### Table of lattice parameters a for crystals of space group P-3m1 that contain nitrogen

The table below lists the lattice parameters a of 8 crystals of space group P-3m1 that contain nitrogen, as I calculated them with r2SCAN in GPAW 26.7.0. I did not calculate the mean atomic mass. It follows directly from the formula of each crystal.

| crystal | a (Å) | mean atomic mass (u) |
|---|---|---|
| Mg2ZnN2 | 3.453 | 28.4 |
| ScInBN3 | 3.702 | 35.4 |
| Ti4AlInN2 | 3.024 | 45.2 |
| Zr6C5N | 3.319 | 51.8 |
| Nb2CN | 3.033 | 53.0 |
| W3Mo5N8 | 2.846 | 71.5 |
| Hf4Nb2CN5 | 3.104 | 81.8 |
| Ta2CN | 3.021 | 97.0 |

The lattice parameter a of ScInBN3, 3.702 Å, is the largest in the table, and that of W3Mo5N8, 2.846 Å, is the smallest. The lattice parameter a and the mean atomic mass tend to move in opposite directions, with some exceptions. The tendency does not hold for Hf4Nb2CN5 and Ti4AlInN2. The lattice parameter a of Hf4Nb2CN5 is larger (3.104 Å against 3.024 Å), but its mean atomic mass (81.8 u) is higher than that of Ti4AlInN2 (45.2 u). With a lattice parameter a of 3.024 Å for Ti4AlInN2 and 3.021 Å for Ta2CN, the two are close in lattice parameter a. Their mean atomic mass, however, is 45.2 u and 97.0 u.

Whether all of these crystals can actually be made is not settled by calculations like these, and some exist only on paper.